**Calculated maximum zone-centre phonon frequency without LO shift and degree of spin polarisation near the Fermi level for crystals that contain palladium**

The table lists maximum zone-centre phonon frequency without LO shift and degree of spin polarisation near the Fermi level for 15 crystals that contain palladium. All values were calculated at the PBE level with the unnamed code.

| crystal | structure | max. phonon at Γ, no LO shift (cm⁻¹) | degree of spin polarisation (%) |
|---|---|---|---|
| FePd | CsCl type | 171.8 | 84 |
| MnPd2Ge | Heusler | 194.2 | 3 |
| MnPd | CsCl type | 194.5 | 39 |
| FePd3 | Pmmm | 208.1 | 50 |
| Ni3Pd | Fm-3m | 225.8 | 68 |
| FePd | R-3m | 231.2 | 69 |
| Ni2PdPt | Pmmm | 234.8 | 66 |
| NiPd | C2/m | 246.7 | 79 |
| Fe2CoPd | P4/mmm | 252.1 | 58 |
| Mn2Pd | P-3m1 | 253.3 | 8 |
| Ni2Pd | P-3m1 | 256.6 | 77 |
| TiFe2Pd | P4mm | 261.4 | 58 |
| FePd | C2/m | 264.3 | 61 |
| CePd2P2 | I4/mmm | 399.1 | 61 |
| GdPdRuSi2 | I-4m2 | 418.4 | 5 |

GdPdRuSi2 has the highest maximum zone-centre phonon frequency without LO shift here (418.4 cm⁻¹). FePd (CsCl type) has the lowest (171.8 cm⁻¹). We see no clear pattern between degree of spin polarisation near the Fermi level and maximum zone-centre phonon frequency without LO shift in this set.